Using Quantum ESPRESSO at the PBE level, the band gaps were computed for 9 crystals that contain silicon, and the table below reports them. The structures used here were relaxed beforehand with PBEsol, a separate method from the one used for the properties. While the other values are calculated, the mean atomic mass is simply obtained from the chemical formula.

| crystal | structure | band gap (eV) | mean atomic mass (u) |
|---|---|---|---|
| Pt2SiGe | P4mm | 0.0 | 123 |
| HfNiSi4 | R-3m | 0.0 | 58 |
| SiGe2 | P3m1 | 0.5 | 58 |
| Ti3PtSi4 | Pm | 0.0 | 56 |
| TiNiSi4 | R-3m | 0.0 | 36 |
| ZrSiO4 | I4_1/amd | 4.8 | 31 |
| ZnSiO3 | R3c | 3.8 | 28 |
| TiSi3O8 | Cmmm | 1.8 | 22 |
| Al2SiO5 | Cmcm | 5.7 | 20 |

A mean band gap of 4.0 eV is found for the 4 crystals that contain oxygen, and one of 0.1 eV for the remaining crystals. As a broad tendency, the crystals with a larger band gap are the ones with a lower mean atomic mass, though not in every case. One exception is SiGe2 compared with TiNiSi4. Although the band gap of SiGe2 is larger, at 0.5 eV against 0.0 eV, its mean atomic mass of 58 u is higher than the 36 u of TiNiSi4.